**Computed volume per atom and density of some elemental crystals**

For 7 elemental crystals, the following table gives the volume per atom and density. All values were calculated with SOGGA, using ABACUS.

```
crystal  structure  volume per atom (Å³)  density (g/cm³)
Na             bcc                 36.55             1.04
Ge         diamond                 22.64             5.33
Nb             bcc                 17.41             8.86
Ti             bcc                 16.55             4.80
Ag             fcc                 16.40            10.92
W              bcc                 15.64            19.52
Pd             fcc                 14.38            12.29
```

No crystal in the table exceeds W in density, which reaches 19.52 g/cm³ there, and none falls below Na, at 1.04 g/cm³. There is a tendency for volume per atom and density to run in opposite directions: a larger volume per atom generally comes with a lower density.

An exception is Ge: its volume per atom is larger than that of Ti (22.64 Å³ against 16.55 Å³), yet its density is higher (5.33 g/cm³ against 4.80 g/cm³). Although the atoms of Ge take up more room than those of Ti, Ge has the higher density. The reason is its larger mean atomic mass, 72.6 u compared with 47.9 u, since density equals mean atomic mass over volume per atom.